This table holds 13 crystals of three elements. For each one it gives the effective electron mass and minimum direct gap, as calculated with GLLB-SC in GPAW 26.7.0. The structures used here come from an earlier relaxation with r2SCAN.

| crystal | electron mass (mₑ) | minimum direct gap (eV) |
|---|---|---|
| Hf3Si3N8 (Imm2) | 0.474 | 3.8 |
| Mg3ZnSe4 (P-43m) | 0.214 | 4.0 |
| Si3Ge3N8 (P31c) | 0.376 | 5.6 |
| Mg2TeS (P4/mmm) | 0.307 | 3.0 |
| ZnCd5S6 (Cm) | 0.170 | 2.4 |
| InAlSb2 (I-42d) | 0.059 | 1.2 |
| SnSiO4 (Pmma) | 0.619 | 5.3 |
| Na4SnO3 (Cc) | 1.394 | 4.1 |
| Cd2PbSe3 (P3m1) | 0.252 | 2.0 |
| ZnBe2F6 (C222) | 1.013 | 10.9 |
| Zr3Si3N8 (C2) | 0.772 | 3.4 |
| CuSbSe2 (Pnma) | 0.470 | 1.5 |
| Cd5HgS6 (P3m1) | 0.147 | 1.7 |

The effective electron mass is largest for Na4SnO3 (1.394 mₑ) and smallest for InAlSb2 (0.059 mₑ). As a rule, the minimum direct gap is larger where the effective electron mass is larger. The rule does not always hold. Among the departures from this tendency is Zr3Si3N8. Its effective electron mass of 0.772 mₑ exceeds the 0.376 mₑ of Si3Ge3N8, whereas its minimum direct gap (3.4 eV) is smaller than the 5.6 eV found for Si3Ge3N8.